Point defects in crystals that contain sulfur: outward shift of the neighbours and maximum shift of a host atom

Calculations with PBE, carried out in VASP 6.6.1, provide the outward shift of the neighbours and maximum shift of a host atom of the 14 point defects in crystals that contain sulfur listed in the table below.

```
crystal     crystal structure                                                                       defect  mean outward shift of neighbours (Å)  max. shift of a host atom (Å)
Cr2FeS4                spinel                                                  S vacancy, cell of 27 atoms                                 0.204                            0.3
TlBiS2                   R-3m       Bi vacancy, +1.5% biaxial strain in the (0001) plane, cell of 27 atoms                                 0.309                            0.3
ZrHfTaS6                    –                   S vacancy (next to 1 Hf and 2 Zr), sheet, cell of 26 atoms                                 0.370                            0.4
Pb5TeS4                  R-3m                             S-on-Pb antisite (site 2 of 3), cell of 30 atoms                                -0.031                            0.5
Sn2SeS3                  Ima2                          Sn vacancy (next to 4 S and 2 Se), cell of 23 atoms                                 0.318                            1.1
Zn2BeTeS2                Imm2                            Te-on-S antisite (next to 4 Zn), cell of 30 atoms                                 0.222                            0.3
Ge3SnSe3S                 R3m                                                 Sn vacancy, cell of 31 atoms                                 0.010                            0.6
Mg4Te3S                  P3m1                                   Mg vacancy (site 2 of 4), cell of 31 atoms                                 0.060                            0.1
GeSb2Te2S2                  –                     S-on-Te antisite (next to 3 Sb), sheet, cell of 28 atoms                                -0.041                            0.1
Cd3SeS2                  P3m1                                    S vacancy (site 4 of 4), cell of 35 atoms                                -0.146                            0.8
Mo3Se2S4                    –                                    S-on-Se antisite, sheet, cell of 36 atoms                                -0.005                            0.0
ZnBeS2                   P3m1  Be-on-Zn antisite, −3% biaxial strain in the (0001) plane, cell of 36 atoms                                -0.167                            0.2
Sc2ZnS4                spinel                                                  S vacancy, cell of 27 atoms                                -0.234                            1.3
MoSBr                   F-43m                                                 Br vacancy, cell of 23 atoms                                 0.047                            0.1
```

The outward shift of the neighbours does not appear to follow the maximum shift of a host atom in any consistent way across this set of crystals. The largest maximum shift of a host atom in the table belongs to the S vacancy in Sc2ZnS4, at 1.3 Å, while the smallest is that of the S-on-Se antisite in Mo3Se2S4, at 0.0 Å.